Crystals that contain carbon: cohesive energies

Calculated data: cohesive energies of 12 crystals that contain carbon. Method: r2SCAN. Program: VASP. Structures were relaxed with HSE06 before these calculations. The mean atomic mass is not a calculated result. It follows from the formula.

| crystal | structure | mean atomic mass (u) | cohesive energy (eV/atom) |
|---|---|---|---|
| SiC | wurtzite | 20.05 | 6.430 |
| GeSiC2 | P-4m2 | 31.18 | 5.882 |
| Si6GeC5 | P31m | 25.10 | 5.837 |
| BeCN2 | I-42d | 12.26 | 5.705 |
| MgCN2 | R-3m | 16.08 | 5.475 |
| MgZnC2N4 | P2/m | 21.22 | 5.112 |
| GeSnC2 | P-4m2 | 53.84 | 4.939 |
| ZnCN2 | R-3m | 26.35 | 4.749 |
| CdCN2 | R-3m | 38.11 | 4.576 |
| AgCSN | R3m | 41.49 | 4.308 |
| AgTeCN | R3m | 65.37 | 3.987 |
| HgCN2 | R-3m | 60.15 | 3.906 |

There is a tendency here. Crystals with a higher mean atomic mass usually have a lower cohesive energy. GeSiC2 goes against this: its mean atomic mass is higher than that of MgCN2 (31.18 u against 16.08 u), yet its cohesive energy is higher (5.882 eV/atom against 5.475 eV/atom). The highest cohesive energy is that of SiC, at 6.430 eV/atom. The lowest cohesive energy is that of HgCN2, at 3.906 eV/atom. Crystals that contain silicon number 3. On average their cohesive energy is 6.050 eV/atom. For the remaining crystals it is 4.751 eV/atom. For ZnCN2 4.749 eV/atom, CdCN2 4.576 eV/atom, HgCN2 3.906 eV/atom, only one element differs, going down its group. Each step lowers the cohesive energy.